Calculated densities of states near the Fermi level of crystals that contain indium

For 6 crystals that contain indium, the densities of states near the Fermi level were calculated with MS2 using GPAW 26.7.0. The results are collected in the following table. Structural relaxation was carried out separately, with r2SCAN, before the present calculations. Unlike the other columns, the mean atomic mass is not obtained from the calculations but from the composition.

```
crystal	structure	DOS within 0.2 eV of the Fermi level (states/eV per atom)	mean atomic mass (u)
InIr3	Cu3Au type	1.0	172.9
In2SbP	P4/mmm	0.6	95.6
InCuAu	half-Heusler	0.4	125.1
InAg	P4/mmm	0.3	111.3
InS	NiAs type	0.3	73.4
InCu2	P6_3/mmc	0.2	80.6
```

Of the crystals in the table, InIr3 has the highest density of states near the Fermi level (1.0 states/eV per atom) and InCu2 the lowest (0.2 states/eV per atom). Crystals with a higher mean atomic mass tend to have a higher density of states near the Fermi level as well. Comparing InCuAu with In2SbP gives a counterexample. The mean atomic mass is higher for InCuAu (125.1 u against 95.6 u), while the density of states near the Fermi level is lower (0.4 states/eV per atom against 0.6 states/eV per atom).